### Values of minimum direct gap and maximum atomic spin moment for crystals that contain manganese

The following table covers 8 crystals that contain manganese. It shows their calculated minimum direct gap and maximum atomic spin moment, obtained with PBE+U in VASP 6.6.1. The atomic positions and cell shapes had already been relaxed with PBE. The present calculations start from those structures. Keep in mind that the mean atomic mass is fixed by the formula. It is not an outcome of the calculations.

| crystal | minimum direct gap (eV) | mean atomic mass (u) | max. spin moment of an atom (μB) |
|---|---|---|---|
| BaMnBiP (I4/mmm) | 0.284 | 108.06 | 4.29 |
| MnSiN2 (Pna2_1) | 3.326 | 27.76 | 4.46 |
| Mn2PCl (R-3m) | 2.436 | 44.08 | 4.34 |
| HfTiMn2O6 (R3) | 2.845 | 43.22 | 4.62 |
| ZrTiMn2O6 (R3) | 2.876 | 34.50 | 4.62 |
| BaMnBiAs (I4/mmm) | 0.349 | 119.04 | 4.36 |
| TiMn2SnO6 (R3) | 2.016 | 37.24 | 4.62 |
| MnF2 (rutile) | 3.612 | 30.98 | 4.67 |

- Sorting the rows by maximum atomic spin moment reveals a pattern. Crystals whose maximum atomic spin moment is larger tend to have a minimum direct gap that is larger, though not in every case.
- HfTiMn2O6 and MnSiN2 go against this tendency. HfTiMn2O6 has the larger maximum atomic spin moment of the two (4.62 μB and 4.46 μB), but its minimum direct gap of 2.845 eV is smaller than that of MnSiN2, which is 3.326 eV.
- Of all the crystals here, MnF2 has the largest maximum atomic spin moment, with 4.67 μB. The smallest maximum atomic spin moment is found for BaMnBiP, with 4.29 μB.
- Of the crystals in the table, 3 contain oxygen. These have a mean maximum atomic spin moment of 4.62 μB. The other crystals have a mean of 4.42 μB.